A table of density of states near the Fermi level and work function for films that contain oxygen

We begin with a table of 7 films that contain oxygen and their density of states near the Fermi level and work function. The values come from calculations with optB86b-vdW, carried out in VASP. The crystal structures were relaxed beforehand with PBE, a different method from the one used for these values.

| crystal | crystal structure | film | DOS within 0.2 eV of the Fermi level (states/eV per atom) | work function (eV) |
|---|---|---|---|---|
| SrCuO2(001) | Cmcm | 6.0 Å | 0.73 | 3.66 |
| CsO2(100) | I4/mmm | 8.9 Å | 2.16 | 3.68 |
| Ti2O(10-10) | CdI2 type | 12.9 Å | 1.05 | 3.81 |
| NbWO4(100) | I-4m2 | 8.0 Å | 0.26 | 3.86 |
| V2SeO3(100) | – | 9 Å, Se at the surface | 0.46 | 5.33 |
| VO2(100) | – | 9 Å, O at the surface | 0.42 | 5.94 |
| V2SO3(100) | – | 9 Å, S at the surface | 0.40 | 6.00 |

If we compare the work function with the density of states near the Fermi level, we see a general tendency for a larger work function to come with a lower density of states near the Fermi level. An exception is VO2(100). Its work function (5.94 eV) is larger than that of NbWO4(100) (3.86 eV), while its density of states near the Fermi level (0.42 states/eV per atom) is higher than that of NbWO4(100) (0.26 states/eV per atom).

The 3 crystals that contain vanadium have a mean work function of 5.76 eV, while the others average 3.75 eV. Of all the crystals listed, V2SO3(100) has the largest work function, at 6.00 eV. The smallest work function belongs to SrCuO2(001), at 3.66 eV. SrCuO2(001) and CsO2(100) have nearly the same work function (3.66 eV and 3.68 eV), but clearly different densities of states near the Fermi level: 0.73 states/eV per atom and 2.16 states/eV per atom.